Listed below are the minimum direct gaps of 8 crystals that contain barium. The numbers come from calculations with LDA as the method and FLEUR MaX-R8.1 as the code. Before these calculations, the crystal structures had been relaxed with PBEsol. Mean atomic masses were worked out from the formulas and do not depend on the method of calculation.

\begin{tabular}{lrr}
\hline
crystal & minimum direct gap (eV) & mean atomic mass (u) \\
\hline
BaLiSb (P6\_3/mmc) & 0.771 & 88.68 \\
Ba2NCl (R-3m) & 0.859 & 81.03 \\
Ba2ZnN2 (I4/mmm) & 0.444 & 73.61 \\
BaSn2PbO6 (P4/mmm) & 1.808 & 67.79 \\
BaLiP (P-62m) & 0.683 & 58.41 \\
BaTi2PbO6 (Amm2) & 2.404 & 53.63 \\
BaSrF4 (P4/mmm) & 6.475 & 50.16 \\
Ba2NbAlO6 (Fm-3m) & 3.059 & 49.05 \\
\hline
\end{tabular}

In most pairs of crystals, the one with the larger minimum direct gap has the lower mean atomic mass. BaLiSb and Ba2ZnN2 go against this tendency: BaLiSb has the larger minimum direct gap (0.771 eV against 0.444 eV), yet its mean atomic mass is higher, 88.68 u against 73.61 u. The largest minimum direct gap in this set belongs to BaSrF4 (6.475 eV) and the smallest to Ba2ZnN2 (0.444 eV).